## Data set on sheets that contain selenium, with density of states near the Fermi level and work function

This entry records density of states near the Fermi level and work function of 9 sheets that contain selenium. The values were calculated with LDA, using GPAW. The structures used here came from an earlier relaxation with r2SCAN+D3(BJ).

```
crystal	form	DOS within 0.2 eV of the Fermi level (states/eV per atom)	work function (eV)
VSe2	single layer	0.867	5.315
NbMoSe4	single layer	0.629	5.787
TaMoSe4	single layer	0.602	5.708
ZrHfV2Se8	single layer	0.585	5.614
HfWSe4	single layer	0.538	5.825
HfSnSe4	3 layers	0.296	6.064
TiSnSe3S	2 layers	0.245	6.024
ZrTaSn2Se8	single layer	0.210	5.652
Zr2Te3Se	2 layers	0.203	5.192
```

Sorting by work function gave no clear order in density of states near the Fermi level. Of the crystals listed, 3 contain tin. Their mean work function was 5.913 eV, that of the others 5.574 eV. In work function, the table spanned 5.192 eV (Zr2Te3Se) to 6.064 eV (HfSnSe4).